Below are calculated volume per atom, transverse speed of sound and band gap for 16 crystals of three elements. The method throughout is WC, and the code is GPAW 26.7.0.

| crystal | structure | volume per atom (Å³) | transverse speed of sound (km/s) | band gap (eV) |
|---|---|---|---|---|
| Ga4As3P | Amm2 | 22.38 | 2.969 | 0.6 |
| AlInAs2 | P-4m2 | 25.32 | 2.600 | 0.6 |
| InAlSb2 | P-4m2 | 31.51 | 2.207 | 0.5 |
| KTaO3 | cubic perovskite | 12.72 | 4.281 | 2.1 |
| GaB3P4 | P-43m | 13.67 | 5.612 | 0.2 |
| ScPdAs | half-Heusler | 18.59 | 2.514 | 0.5 |
| GaBP2 | P-4m2 | 15.74 | 4.617 | 0.2 |
| MgTiO3 | cubic perovskite | 11.04 | 5.035 | 1.7 |
| TiSiO4 | F-43m | 20.75 | 3.697 | 4.1 |
| ZrCoP | half-Heusler | 15.01 | 3.661 | 1.3 |
| Al3AsP2 | I-4m2 | 21.27 | 3.919 | 1.4 |
| ScNiSb | half-Heusler | 18.31 | 3.267 | 0.3 |
| ScNiP | half-Heusler | 14.81 | 3.901 | 0.6 |
| ZrSiO4 | F-43m | 23.36 | 3.035 | 5.1 |
| ZrNiSn | half-Heusler | 18.65 | 3.156 | 0.5 |
| TiInAu | half-Heusler | 20.41 | 2.164 | 0.4 |

The transverse speed of sound ranges from 2.164 km/s for TiInAu up to 5.612 km/s for GaB3P4. There is a rough trend in the table: a larger volume per atom mostly comes with a lower transverse speed of sound.

For Al3AsP2 and ScPdAs the rule breaks down. The volume per atom is 21.27 Å³ for Al3AsP2 and 18.59 Å³ for ScPdAs, while the transverse speed of sound is 3.919 km/s for Al3AsP2 and 2.514 km/s for ScPdAs, so the transverse speed of sound of Al3AsP2 is higher. ZrSiO4 and TiInAu likewise do not follow the tendency. Although ZrSiO4 has the larger volume per atom of the two (23.36 Å³ versus 20.41 Å³), ZrSiO4 has a higher transverse speed of sound, with 3.035 km/s versus 2.164 km/s for TiInAu. Although TiSiO4 and TiInAu are close in volume per atom (20.75 Å³ and 20.41 Å³), they are well apart in transverse speed of sound (3.697 km/s and 2.164 km/s).